Crystals of three elements: calculated Fermi velocity, mean nearest-neighbour distance and density of states near the Fermi level

Here are the Fermi velocity, mean nearest-neighbour distance and density of states near the Fermi level I calculated for 13 crystals of three elements, using r2SCAN as implemented in VASP 6.6.1. The column with the mean atomic mass needs no calculation, as it is fixed by the formula.

| crystal | structure | mean atomic mass (u) | mean Fermi velocity (×10⁵ m/s) | mean nearest-neighbour distance (Å) | DOS within 0.2 eV of the Fermi level (states/eV per atom) |
|---|---|---|---|---|---|
| InAg2Au | P4/mmm | 131.88 | 12.4 | 2.900 | 0.27 |
| LiAuSn2 | P-3m1 | 110.33 | 10.1 | 2.756 | 0.33 |
| InAuGe | half-Heusler | 128.14 | 9.7 | 2.787 | 0.32 |
| AlBSb2 | Cm | 70.33 | 8.1 | 2.302 | 0.33 |
| ScTiN2 | P4/mmm | 30.21 | 6.6 | 2.178 | 0.29 |
| WBC | P-6m2 | 68.89 | 5.8 | 1.935 | 0.45 |
| NiPtSi2 | P4mm | 77.49 | 5.8 | 2.344 | 0.23 |
| NbCrN2 | P4/mmm | 43.23 | 5.7 | 2.155 | 0.47 |
| AlSbAs2 | P-4m2 | 74.65 | 5.4 | 2.551 | 0.32 |
| NbMoC2 | Pmm2 | 53.22 | 3.7 | 2.212 | 0.61 |
| NbCo2Ag | Heusler | 79.66 | 3.3 | 2.595 | 0.42 |
| NaTiO2 | R3m | 25.71 | 3.2 | 2.130 | 0.48 |
| Ti2CN | Pmm2 | 30.44 | 2.5 | 2.174 | 0.65 |

No crystal in the table has a density of states near the Fermi level above that of Ti2CN, which is 0.65 states/eV per atom, or below that of NiPtSi2, which is 0.23 states/eV per atom. The density of states near the Fermi level and the Fermi velocity broadly run against each other here, so that a higher density of states near the Fermi level usually comes with a lower Fermi velocity.

An example that does not follow the pattern is LiAuSn2, whose density of states near the Fermi level of 0.33 states/eV per atom exceeds the 0.23 states/eV per atom of NiPtSi2, while the Fermi velocity of LiAuSn2 (10.1 ×10⁵ m/s) is higher than that of NiPtSi2 (5.8 ×10⁵ m/s). WBC is likewise out of line when set next to AlSbAs2. It has the higher density of states near the Fermi level of the two (0.45 states/eV per atom, against 0.32 states/eV per atom for AlSbAs2), while its Fermi velocity of 5.8 ×10⁵ m/s is higher than the 5.4 ×10⁵ m/s found for AlSbAs2. The mean density of states near the Fermi level is 0.57 states/eV per atom for the 3 crystals that contain carbon and 0.35 states/eV per atom for all the others.